### Density of states near the Fermi level, degree of spin polarisation near the Fermi level, maximum atomic spin moment and volume per atom of crystals that contain cobalt

This table holds calculated density of states near the Fermi level, degree of spin polarisation near the Fermi level, maximum atomic spin moment and volume per atom for 7 crystals that contain cobalt. The calculations used PBEsol and were run in GPAW 26.7.0.

```
crystal   structure  DOS within 0.2 eV of the Fermi level (states/eV per atom)  degree of spin polarisation (%)  max. spin moment of an atom (μB)  volume per atom (Å³)
ZnCo2As     Heusler                                                        0.5                               28                               0.7                11.669
GaCo4Ge3         R3                                                        0.7                               52                               0.3                12.015
Fe2CoPd        Cmcm                                                        0.7                               57                               2.7                12.212
InCo2Cu          Cm                                                        1.0                               57                               1.5                13.030
Co3Ru         P-6m2                                                        1.0                               19                               1.7                11.260
Mn2CoIr        C2/m                                                        1.5                               10                               0.4                11.350
FeCoPd2     Heusler                                                        1.6                               87                               3.0                13.225
```

Of all crystals listed, FeCoPd2 has the largest volume per atom (13.225 Å³) and Co3Ru the smallest (11.260 Å³). A larger volume per atom tends to go with a higher degree of spin polarisation near the Fermi level. This is a tendency, not a strict rule. An exception: Mn2CoIr has a larger volume per atom than Co3Ru (11.350 Å³ against 11.260 Å³), yet its degree of spin polarisation near the Fermi level of 10 % is lower than the 19 % of Co3Ru.